Mean nearest-neighbour distance and density of states near the Fermi level of crystals of two elements, calculated values

The table below lists the mean nearest-neighbour distance and density of states near the Fermi level of 8 crystals of two elements. I calculated all values with PBEsol in VASP.

```
crystal             mean nearest-neighbour distance (Å)  DOS within 0.2 eV of the Fermi level (states/eV per atom)
Ti4C3 (R3m)                                        2.08                                                        0.4
MnFe5 (P-3m1)                                      2.40                                                        1.1
CuRh (Cmmm)                                        2.54                                                        1.2
Cu3Ir (C2/m)                                       2.56                                                        0.7
Ti3Pd2 (I4/mmm)                                    2.64                                                        1.2
TiW2 (I4/mmm)                                      2.70                                                        0.9
NbRu3 (Cu3Au type)                                 2.72                                                        1.1
PtTe (rock salt)                                   2.75                                                        0.5
```

In this table I find no clear relation between the mean nearest-neighbour distance and the density of states near the Fermi level. Among these crystals, the mean nearest-neighbour distance of PtTe is largest, at 2.75 Å, while that of Ti4C3 is smallest, at 2.08 Å. Although CuRh and Cu3Ir have nearly equal mean nearest-neighbour distances, 2.54 Å and 2.56 Å, their densities of states near the Fermi level of 1.2 states/eV per atom and 0.7 states/eV per atom are clearly different.